For each of 7 films with (100) faces, the table records the mean nearest-neighbour distance and surface energy as calculated with MACE-MPA-0 in MACE.

```
crystal         crystal structure   film  mean nearest-neighbour distance (Å)  surface energy (J/m²)
NiPtGe2(100)               Pmn2_1  3.6 Å                                2.462                    0.9
AlNO4(100)                   P2_1  3.9 Å                                1.446                    0.4
SrHfO3(100)                I4/mcm  8.6 Å                                2.130                    1.2
CeRh2P2(100)               P4/nmm  8.2 Å                                2.466                    1.0
SrHf2PbO6(100)              I-42m  5.7 Å                                2.079                    0.9
MgZnO2(100)                  Ama2  4.9 Å                                1.944                    1.3
CeO2(100)                I4_1/amd  6.4 Å                                2.152                    0.6
```

Within this set, knowing the mean nearest-neighbour distance of a crystal says little about its surface energy. Although the mean nearest-neighbour distance of SrHfO3(100) (2.130 Å) is close to that of CeO2(100) (2.152 Å), the surface energy is 1.2 J/m² for the one and 0.6 J/m² for the other.